For 11 crystals that contain silicon, the minimum optical phonon frequency, density and maximum zone-centre phonon frequency without LO shift were calculated with PBE in Quantum ESPRESSO 7.5 and are given in the table.

| crystal | structure | min. optical phonon at Γ (cm⁻¹) | density (g/cm³) | max. phonon at Γ, no LO shift (cm⁻¹) |
|---|---|---|---|---|
| TiNiSi | half-Heusler | 293 | 5.157 | 328 |
| GeSiC2 | P-4m2 | 281 | 4.570 | 765 |
| Si3GeO8 | Cmmm | 204 | 4.660 | 877 |
| CoSi | P2_13 | 186 | 6.654 | 422 |
| Si5PbC6 | P31m | 156 | 5.021 | 866 |
| Mg4SiGe | P4/mmm | 134 | 2.520 | 333 |
| SiGe | NiAs type | 117 | 4.552 | 254 |
| SiGe | P3m1 | 57 | 3.811 | 475 |
| ZrSiO4 | F-43m | 43 | 2.136 | 1032 |
| TiSiO4 | F-43m | 23 | 1.851 | 1055 |
| TiSiO4 | I4_1md | -109 | 4.143 | 849 |

CoSi has the highest density in the set, 6.654 g/cm³, while TiSiO4 (F-43m) has the lowest density, 1.851 g/cm³. Most crystals with a higher minimum optical phonon frequency also show a higher density. GeSiC2 has a higher minimum optical phonon frequency than CoSi, 281 cm⁻¹ against 186 cm⁻¹. Its density is nevertheless lower, 4.570 g/cm³ against 6.654 g/cm³.

Any negative entry in the phonon table represents an imaginary frequency. This signals that the structure is not stable in the form considered.